The table lists the lattice parameter b and lattice parameter a of 16 crystals of space group P2, calculated with LDA in CP2K. Unlike the other columns, the mean atomic mass derives from the formula rather than from the calculations.

```
crystal      b (Å)  mean atomic mass (u)   a (Å)
ZnPb5SeS5     6.92                   112  4.1654
NiCu2Ag       5.26                    73  4.4125
ZrMoSi4       6.56                    50  4.7453
SiGeCO6       5.30                    23  4.7805
Al2Ga2AsPN2   4.93                    41  4.9649
FeSiGeO6      5.94                    28  5.0026
AlSiGeO6      5.87                    25  5.1415
GaSiGeO6      5.90                    30  5.2109
ZrTi2GeO8     5.32                    32  5.3140
Zr2TiSi3O12   5.66                    28  5.4783
ZrSiO4        5.73                    31  5.5053
ZrTiSn2S8     7.17                    53  5.6187
Mg5ZnSeS5     5.63                    36  5.6374
ZnCd5SeS5     5.76                    72  5.7527
ZnHg5SeS5     5.78                   109  5.7629
Si4GeSn3      5.82                    68  5.7832
```

In these crystals, the lattice parameter b and the mean atomic mass do not appear to be related in any clear way. The lattice parameter b is largest for ZrTiSn2S8, with 7.17 Å, and smallest for Al2Ga2AsPN2, with 4.93 Å.